**Electron affinity and band gap of films with (110) faces**

For 7 films with (110) faces, electron affinity and band gap were calculated with revPBE+D3(BJ) using CP2K. The results are tabulated below. The crystal structures were relaxed beforehand with PBE.

<table>
<tr><th>crystal</th><th>crystal structure</th><th>film</th><th>electron affinity (eV)</th><th>band gap (eV)</th></tr>
<tr><td>Na2Te(110)</td><td>antifluorite</td><td>15.5 Å</td><td>2.413</td><td>2.157</td></tr>
<tr><td>KNaGeF6(110)</td><td>F-43m</td><td>8.8 Å</td><td>2.943</td><td>5.308</td></tr>
<tr><td>Sr3Ca6BiAs2P3(110)</td><td>–</td><td>9 Å, As at the surface</td><td>3.104</td><td>0.234</td></tr>
<tr><td>Sr3Ca6BiSb2P3(110)</td><td>–</td><td>9 Å, Sb at the surface</td><td>3.114</td><td>0.388</td></tr>
<tr><td>SrCa2BiP(110)</td><td>–</td><td>9 Å, Bi at the surface</td><td>3.278</td><td>0.266</td></tr>
<tr><td>InAs(110)</td><td>zinc blende</td><td>6.5 Å</td><td>4.273</td><td>0.586</td></tr>
<tr><td>SnSiO4(110)</td><td>C222_1</td><td>5.3 Å</td><td>5.845</td><td>2.549</td></tr>
</table>

The electron affinity varies without clear regard to the band gap. The largest electron affinity is found for SnSiO4(110) and the smallest electron affinity for Na2Te(110), at 5.845 eV and 2.413 eV.